Computed volume per atom and formation energy of crystals that contain silicon

The table below lists volume per atom and formation energy for 9 crystals that contain silicon. All values were calculated with PBE in CP2K 2026.2.

| crystal | structure | volume per atom (Å³) | formation energy (eV/atom) |
|---|---|---|---|
| Si3Ge4Sn2C | R3m | 22.657 | 0.40 |
| TiCo2MoSi2 | Pmc2_1 | 12.737 | −0.64 |
| W3Si5Ge | Fmm2 | 13.928 | −0.24 |
| HfSiGeN4 | I2_12_12_1 | 11.471 | −0.86 |
| Si2Ge3SnPbC | Pm | 23.686 | 0.34 |
| Ni3RuSi8 | P4/mmm | 13.798 | −0.34 |
| YRu2ReSi2 | Cmmm | 16.401 | −0.47 |
| Ir4SiGe | P-6m2 | 14.343 | −0.07 |
| Ti3CoSi8 | Pm-3m | 16.543 | −0.11 |

The volume per atom ranges from 11.471 Å³ for HfSiGeN4 to 23.686 Å³ for Si2Ge3SnPbC. Crystals with a higher formation energy mostly have a larger volume per atom as well. Compare W3Si5Ge and YRu2ReSi2. Formation energy: −0.24 eV/atom and −0.47 eV/atom. Volume per atom: 13.928 Å³ and 16.401 Å³. So W3Si5Ge has the higher formation energy but the smaller volume per atom.